**The minimum direct gaps of crystals of space group P4mm, as calculated**

The table below gives the minimum direct gaps of 20 crystals of space group P4mm, as calculated with LAK in VASP. Before these calculations, the structures were relaxed with PBEsol. The column with the mean atomic mass is given by the formula alone and is not a calculated result.

```
crystal     minimum direct gap (eV)  mean atomic mass (u)
YSc4GaN6                        0.6                  35.2
SrTi2SnO6                       2.6                  39.8
BaSrTi2O6                       2.9                  41.7
ZrTi2Pb3O9                      2.6                  63.5
Sr2TiPbO6                       2.0                  52.6
CsKIBr                          4.4                  94.7
Na2Zn2CS                        1.5                  36.8
NaTi2BiO6                       3.1                  42.4
SrCaTi2O6                       3.2                  31.9
PbZrO3                          3.2                  69.3
TaNb2SbO10                      1.6                  46.3
Pb2SeS                          0.8                 131.4
Ba3HfTi2O9                      2.5                  55.3
PbTiO3                          2.8                  60.6
Ba2SrTi3O9                      2.8                  43.3
TaNb2VO10                       0.6                  41.3
Ti2SnPb3O9                      2.7                  65.3
TiSnPb2O6                       2.6                  67.7
HfTi2Pb3O9                      2.5                  69.3
CaZr2PbO6                       4.1                  52.6
```

No clear tendency is found when the mean atomic mass is compared with the minimum direct gap in this set. For the 3 crystals that contain zirconium, the mean minimum direct gap is 3.3 eV. For the remaining ones, it is 2.3 eV.